The table lists the change in volume per atom, maximum gap near the Fermi level, distance to the site's neighbours and substitution energy of 8 point defects in crystals that contain scandium. All values were calculated with r2SCAN+D3(BJ)-ATM in the unnamed plane-wave code.

| crystal | crystal structure | defect | change in volume (%) | max. gap near the Fermi level (eV) | mean distance to neighbours (Å) | substitution energy (eV) |
|---|---|---|---|---|---|---|
| ScPtSb | half-Heusler | Zr-doped, cell of 48 atoms | 0.202 | 0.792 | 2.72 | 1.3 |
| Sc4C3 | I-43d | Ge-doped, cell of 28 atoms | 5.280 | 0.378 | 2.50 | 1.3 |
| Sc4In3N7 | C2/m | Sn-doped, cell of 28 atoms | -0.339 | 1.752 | 2.23 | 1.1 |
| ScSbO4 | I-4 | Cd-doped, cell of 48 atoms | -5.189 | 3.446 | 2.11 | 8.8 |
| ScTaO4 | Pnc2 | Hf-doped, cell of 24 atoms | 0.388 | 3.866 | 2.08 | 1.4 |
| ScZnInO4 | R3m | Al-doped, cell of 28 atoms | -2.993 | 2.425 | 2.01 | -2.2 |
| ScVO4 | I4_1/a | Bi-doped, cell of 24 atoms | 4.036 | 2.310 | 2.00 | 6.6 |
| Sc2Ge2O7 | C2/m | Si-doped, cell of 33 atoms | -1.535 | 5.089 | 1.63 | -3.7 |

There is a negative tendency. Where the maximum gap near the Fermi level is larger, the distance to the site's neighbours is mostly smaller. An exception: Cd-doped ScSbO4 has a larger maximum gap near the Fermi level than Bi-doped ScVO4 (3.446 eV against 2.310 eV). Its distance to the site's neighbours is larger all the same (2.11 Å against 2.00 Å). Split the table. The 5 crystals that contain oxygen average 1.97 Å in distance to the site's neighbours. The others average 2.48 Å. The largest distance to the site's neighbours belongs to Zr-doped ScPtSb, at 2.72 Å. The smallest distance to the site's neighbours belongs to Si-doped Sc2Ge2O7, at 1.63 Å. All defects carry no charge. Energies are given for exchange of atoms with the pure elements.